For 11 films that contain aluminium, we calculated the band gap, electron affinity and ionisation energy with LDA, using SIESTA. The results are collected in the table below. All structures were first relaxed with PBEsol and then used as they were.

| crystal | crystal structure | film | band gap (eV) | electron affinity (eV) | ionisation energy (eV) |
|---|---|---|---|---|---|
| MgAlGaO4(11-20) | R3m | 6.3 Å | 2.54 | 3.929 | 6.5 |
| AlGa2N3(11-20) | P3m1 | 9.5 Å | 1.96 | 3.989 | 6.0 |
| AlIn2Sb3(11-20) | P3m1 | 4.5 Å | 1.23 | 3.761 | 5.0 |
| Al2GaAs2P(11-20) | P3m1 | 4.0 Å | 1.88 | 3.816 | 5.7 |
| Al2InSbAs2(100) | Imm2 | 4.2 Å | 1.47 | 3.863 | 5.3 |
| Al4GaSb5(11-20) | R3m | 8.7 Å | 0.67 | 4.179 | 4.9 |
| AlGa4P5(11-20) | R3m | 7.7 Å | 1.12 | 4.326 | 5.5 |
| Al2TeC(11-20) | R3m | 7.2 Å | 0.76 | 3.945 | 4.7 |
| Al3In2SbAs4(11-20) | R3m | 8.4 Å | 1.06 | 4.163 | 5.2 |
| AlGa4InAs6(010) | Cm | 12.2 Å | 0.87 | 4.278 | 5.1 |
| GaAlN2(110) | P4/mmm | 10.3 Å | 0.52 | 4.146 | 4.7 |

The band gap and the ionisation energy broadly follow each other in this table: where one is larger, the other is mostly higher. Compare AlIn2Sb3(11-20) and Al3In2SbAs4(11-20): AlIn2Sb3(11-20) has a larger band gap, 1.23 eV against 1.06 eV, and still its ionisation energy of 5.0 eV is lower than the 5.2 eV of Al3In2SbAs4(11-20).